**Maximum zone-centre phonon frequency without LO shift and minimum direct gap of crystals that contain boron**

Here we look at 9 crystals that contain boron. The table shows their maximum zone-centre phonon frequency without LO shift and minimum direct gap. We calculated these values with PBE+D3, using CP2K 2026.2.

```
crystal     structure  max. phonon at Γ, no LO shift (cm⁻¹)  minimum direct gap (eV)
GaBAs2            R3m                                632.62                      0.2
In2BP3          I-4m2                                603.81                      0.3
B2PN            P-4m2                                914.11                      0.5
GaBPN           P-6m2                                966.01                      0.6
GaBSbAs           R3m                                597.24                      0.8
AlBAsN          P-6m2                                953.78                      0.9
AlBSbAs           R3m                                589.86                      1.2
AlB2AsP2         P3m1                                754.19                      1.6
BAs       zinc blende                                693.67                      3.3
```

Sorting the crystals by maximum zone-centre phonon frequency without LO shift does not sort them by minimum direct gap. No clear link between the two appears here.